What follows are calculated transverse speed of sound and Poisson's ratio for 13 crystals of two elements. I did the calculations in the unnamed code at the HSE06 level. Keep in mind that the mean atomic mass is not a computed result. It is fixed by the composition.

| crystal | transverse speed of sound (km/s) | mean atomic mass (u) | Poisson's ratio |
|---|---|---|---|
| TaPd (R-3m) | 1.93 | 143.69 | 0.378 |
| NiGe2 (fluorite) | 2.21 | 67.98 | 0.364 |
| Ta5Nb (R-3m) | 2.05 | 166.28 | 0.362 |
| CuAg (WC type) | 1.86 | 85.71 | 0.355 |
| AlAg (P-3m1) | 2.06 | 67.43 | 0.352 |
| NiSi2 (fluorite) | 3.29 | 38.29 | 0.351 |
| ScN (zinc blende) | 3.85 | 29.48 | 0.351 |
| Ta2Ni (I4/mcm) | 2.54 | 140.20 | 0.317 |
| Ni2Mo (Immm) | 3.31 | 71.11 | 0.316 |
| CdS (rock salt) | 2.52 | 72.23 | 0.298 |
| RuSn2 (I4/mcm) | 2.77 | 112.83 | 0.275 |
| In2Ru (P4/mmm) | 2.69 | 110.24 | 0.275 |
| NbGe2 (I4/mmm) | 4.01 | 79.39 | 0.175 |

As far as I can see, transverse speed of sound tends to drop as Poisson's ratio rises in this set. An exception I noticed is ScN: its Poisson's ratio of 0.351 is above the 0.275 of In2Ru, but its transverse speed of sound, 3.85 km/s, is higher than the 2.69 km/s I get for In2Ru. With a Poisson's ratio of 0.352, AlAg is close to ScN at 0.351. Their transverse speeds of sound, though, are 2.06 km/s and 3.85 km/s.